## Point defects in crystals that contain phosphorus compared by outward shift of the neighbours and defect formation energy

The following table gives outward shift of the neighbours and defect formation energy for each of 15 point defects in crystals that contain phosphorus, as calculated at the PET-OMAD-S+D3(BJ) level in UPET 0.3.1.

| crystal | crystal structure | defect | mean outward shift of neighbours (Å) | defect formation energy (eV) |
|---|---|---|---|---|
| In2AsP | Pmm2 | In vacancy (site 6 of 6), cell of 23 atoms | -0.68 | 3.136 |
| In3SbP2 | I-4m2 | P vacancy, cell of 29 atoms | -0.38 | 2.121 |
| Ga4As3P | Amm2 | As vacancy (site 1 of 2), −1.5% biaxial strain in the (001) plane, cell of 47 atoms | -0.37 | 2.765 |
| Al4SbAs2P | Pm | Al vacancy (next to 3 As and 1 Sb), cell of 31 atoms | -0.34 | 2.664 |
| AlGa2AsP2 | Cm | Ga vacancy (next to 2 As and 2 P), cell of 35 atoms | -0.31 | 3.788 |
| Al2In3As2P3 | Cm | P-on-In antisite (site 2 of 3), cell of 30 atoms | -0.24 | 1.893 |
| CuP2 | P2_1/c | P vacancy (4-fold site), cell of 23 atoms | -0.12 | 2.204 |
| Al4SbP3 | Cm | P-on-Al antisite (site 4 of 4), cell of 32 atoms | -0.05 | 2.689 |
| Ca3Ag3AsP2 | P-62m | Ag vacancy, cell of 26 atoms | -0.03 | 0.725 |
| TaNbP2 | Pc | Ta-on-Nb antisite, cell of 32 atoms | 0.00 | 0.108 |
| AlGa6P4N3 | R3m | Al-on-Ga antisite (site 2 of 6), cell of 42 atoms | 0.01 | -0.199 |
| Ga2AsP | R3m | As-on-P antisite, cell of 28 atoms | 0.07 | 0.190 |
| AlGaInP3 | Imm2 | In-on-Ga antisite, cell of 30 atoms | 0.15 | 0.435 |
| Cu3PSe4 | Pmn2_1 | Se vacancy (site 3 of 3), cell of 31 atoms | 0.30 | 2.048 |
| Al6As3PN2 | P31m | P-on-N antisite, cell of 36 atoms | 0.33 | 1.015 |

The outward shift of the neighbours ranges from -0.68 Å for the In vacancy in In2AsP to 0.33 Å for the P-on-N antisite in Al6As3PN2. When the crystals are compared pairwise, the one with the larger outward shift of the neighbours mostly has the lower defect formation energy.

An exception is found in the Se vacancy in Cu3PSe4 and the Ta-on-Nb antisite in TaNbP2. The outward shift of the neighbours is 0.30 Å for the Se vacancy in Cu3PSe4 and 0.00 Å for the Ta-on-Nb antisite in TaNbP2, so the Se vacancy in Cu3PSe4 has the larger outward shift of the neighbours, while its defect formation energy, 2.048 eV, is higher than that of the Ta-on-Nb antisite in TaNbP2, 0.108 eV. A further exception appears for the P-on-N antisite in Al6As3PN2 and the Al-on-Ga antisite in AlGa6P4N3. Here the P-on-N antisite in Al6As3PN2 has a larger outward shift of the neighbours, 0.33 Å compared with 0.01 Å, but a defect formation energy that is higher, 1.015 eV compared with -0.199 eV. If the table is split into the 4 crystals that contain indium and the remainder, the mean outward shift of the neighbours is -0.29 Å in the first group and -0.05 Å in the second. The defects are treated as neutral. Atoms added or removed are exchanged with the pure elements, and the energies are given on that basis.